Density and volume per atom calculated for crystals of space group P4mm that contain arsenic

Calculated values of the density and volume per atom are reported for 9 crystals of space group P4mm that contain arsenic. VASP was used throughout, with PBEsol as the method. Unlike the other columns, the mean atomic mass is determined by the composition alone and was not calculated.

```
crystal,density (g/cm³),volume per atom (Å³),mean atomic mass (u)
Cu4BiAs,9.6,15.5,89.68
Mn2Cu2SbAs,8.0,14.9,72.27
Mg2Pb3As3,7.8,23.7,111.87
Ag2PbAsP,7.5,23.5,105.77
Ba2VAsN4,6.1,15.5,57.07
Na2Zn2SbAs,4.7,21.9,62.24
CsLa2AsC,4.5,36.9,99.53
CsY2AsC,3.9,33.6,79.53
CsSc2AsC,3.6,28.8,61.95
```

Among the crystals considered, Cu4BiAs has the highest density, at 9.6 g/cm³, while the lowest density, 3.6 g/cm³, is obtained for CsSc2AsC. A higher density is generally accompanied by a smaller volume per atom, although the trend is not strict.

A deviation is observed for Mg2Pb3As3 compared with Ba2VAsN4. Its density is higher (7.8 g/cm³ against 6.1 g/cm³), but its volume per atom (23.7 Å³) is larger than that of Ba2VAsN4 (15.5 Å³). Despite its larger volume per atom, Mg2Pb3As3 is denser than Ba2VAsN4 because its atoms are heavier on average, with a mean atomic mass of 111.87 u against 57.07 u. As the density is the mean atomic mass divided by the volume per atom, this fully accounts for the result. When the crystals are grouped, the 3 that contain carbon show a mean density of 4.0 g/cm³, while the remainder show 7.3 g/cm³.